Table of elastic constant C33 and band gap, crystals that contain nitrogen

Below are elastic constant C33 and band gap of 14 crystals that contain nitrogen. The values come from LDA calculations run in the unnamed plane-wave code.

```
crystal   structure  C33 (GPa)  band gap (eV)
LiNO3          R-3c         90            3.1
TiSi5N8         I-4        310            2.7
GaN           P-6m2         38            1.5
AgNO3          R-3c         55            1.4
Sc3In2N5       R-3m        393            1.1
Ga2InN3        P3m1        362            0.4
TaN           P-62m        740            0.0
Ta2WN3          R32        841            0.0
WN          WC type        783            0.0
Ta2VN3          R32        910            0.0
TiInN2       P4/mmm        309            0.0
ScTiN2       P4/mmm        570            0.0
Ta2NbN3         R32        876            0.0
HfTiN2       P4/mmm        675            0.0
```

Of all entries, Ta2VN3 shows the highest elastic constant C33 (910 GPa) and GaN the lowest (38 GPa). Band gap and elastic constant C33 tend to move in opposite directions: where band gap is larger, elastic constant C33 is usually lower. The tendency does not hold for Sc3In2N5 and TiInN2. Despite a larger band gap (1.1 eV against 0.0 eV), Sc3In2N5 has a higher elastic constant C33, 393 GPa against 309 GPa. For the 4 crystals that contain tantalum, the mean elastic constant C33 comes to 842 GPa. The other crystals give 358 GPa.

Calculated with LDA, band gaps usually come out smaller than in experiment.